### Calculated volume per atom and density of crystals that contain germanium

Below are 11 crystals that contain germanium with their volume per atom and density. We computed them with PET-OMAD-S, using UPET. Unlike the other columns, the mean atomic mass follows directly from the formula.

| crystal | volume per atom (Å³) | density (g/cm³) | mean atomic mass (u) |
|---|---|---|---|
| Li8GeO6 (P6_3cm) | 9.259 | 2.68 | 14.9 |
| Si11Ge (Cm) | 20.227 | 2.61 | 31.8 |
| SiGe3C4 (P-43m) | 11.481 | 5.32 | 36.8 |
| ZrSi3Ge2C2 (Cmm2) | 16.057 | 4.46 | 43.1 |
| Ge4TeS3 (R-3m) | 20.617 | 5.18 | 64.3 |
| CdCu2GeSe4 (I-4) | 22.677 | 5.75 | 78.5 |
| GeSn2C (I2_12_12_1) | 20.945 | 6.38 | 80.5 |
| BeGeSb2 (P3m1) | 24.972 | 5.41 | 81.3 |
| CaAuGe (P-62m) | 20.245 | 8.47 | 103.2 |
| GeSnSb2 (P-3m1) | 26.045 | 6.93 | 108.7 |
| GeSnTe2 (C2/m) | 28.211 | 6.57 | 111.6 |

Where the volume per atom is larger, the mean atomic mass is usually higher too. CdCu2GeSe4 and CaAuGe break the trend. With 22.677 Å³, the volume per atom of CdCu2GeSe4 is larger than the 20.245 Å³ of CaAuGe. The mean atomic mass of CdCu2GeSe4 is lower, though: 78.5 u against 103.2 u. The volume per atom of Si11Ge is 20.227 Å³, close to the 20.245 Å³ of CaAuGe. Yet the mean atomic mass is 31.8 u for Si11Ge and 103.2 u for CaAuGe.